Below are the Young's modulus, Poisson's ratio, volume per atom and Debye temperature of 20 crystals that contain silicon. The values are results of PBEsol calculations carried out with the unnamed code.

```
crystal,structure,Young's modulus (GPa),Poisson's ratio,volume per atom (Å³),elastic Debye temperature (K)
Si7SnC8,P3m1,386,0.19,10.99,954.50
Si4PbC5,I-4m2,341,0.21,11.63,741.15
LiCo2Si,Heusler,313,0.23,9.85,683.53
ZnSiO3,Imm2,243,0.31,8.74,671.43
VWSi4,Cmmm,399,0.18,12.98,667.19
W2MoSi6,Fmmm,460,0.16,13.33,656.25
NbSi3N4,Pm-3m,201,0.34,9.81,609.08
TiVSi2Ge2,F222,278,0.20,13.94,602.77
LuScSi2O7,C2,178,0.31,11.93,542.51
HfSiS,P4/nmm,243,0.22,16.18,454.72
SiGe,P2_1,128,0.19,19.02,430.10
Si3Ge5,P-43m,134,0.21,21.63,422.99
ZrSiO4,F-43m,57,0.41,23.34,358.65
Ta2SiGe,Pmmm,210,0.31,15.92,341.47
PdPtSiGe,Pmn2_1,169,0.33,15.36,324.36
Cd2SiSnP4,I-4,89,0.30,22.91,323.33
La2SiGe,Amm2,101,0.26,25.35,286.49
Li2MgSiSe3S,Cm,41,0.33,22.17,264.02
AlAgSiSe4,I-4,53,0.27,23.71,240.45
Y2Si2Se7,C2/m,45,0.31,27.33,218.62
```

There is a tendency for the volume per atom to be smaller in crystals whose Debye temperature is higher. Si7SnC8 has a higher Debye temperature than ZnSiO3 (954.50 K against 671.43 K), but its volume per atom is larger (10.99 Å³ against 8.74 Å³). The Debye temperature of PdPtSiGe is 324.36 K and that of Cd2SiSnP4 is 323.33 K, almost equal. Their volumes per atom differ clearly, 15.36 Å³ against 22.91 Å³.